**Lattice parameter a and band gap of crystals of space group P2/c**

The unnamed code was used with HSE06 for all entries. The table holds lattice parameter a and band gap. It covers 11 crystals of space group P2/c.

| crystal | a (Å) | band gap (eV) |
|---|---|---|
| TaInO4 | 4.8364 | 5.34 |
| MgWO4 | 4.6908 | 4.95 |
| NbInO4 | 4.8438 | 4.87 |
| NiWO4 | 4.6144 | 3.61 |
| MnWO4 | 4.8291 | 3.08 |
| CuWO4 | 4.7306 | 3.07 |
| MgWS4 | 5.7354 | 0.40 |
| NiWSe4 | 5.4619 | 0.00 |
| MgWSe4 | 5.9589 | 0.00 |
| TaNb2In | 5.5774 | 0.00 |
| CaCuAuSn2 | 5.0010 | 0.00 |

Among these crystals, MgWSe4 has the largest lattice parameter a. NiWO4 has the smallest one. The lattice parameter a tends to go against the band gap. Crystals whose band gap is larger mostly have a lattice parameter a that is smaller. TaInO4 and NiWO4 break this trend. TaInO4 has the larger band gap of the two, 5.34 eV against 3.61 eV. Yet its lattice parameter a is larger: 4.8364 Å against 4.6144 Å. The same kind of exception appears with NbInO4 and CuWO4. NbInO4 has the larger band gap of the two. It has 4.87 eV, and CuWO4 has 3.07 eV. The lattice parameter a of NbInO4 is nonetheless larger. NbInO4 has 4.8438 Å, and CuWO4 has 4.7306 Å. Here the lattice parameter a grows steadily: MgWO4 4.6908 Å, MgWS4 5.7354 Å, MgWSe4 5.9589 Å. The only change is one element, going down its group.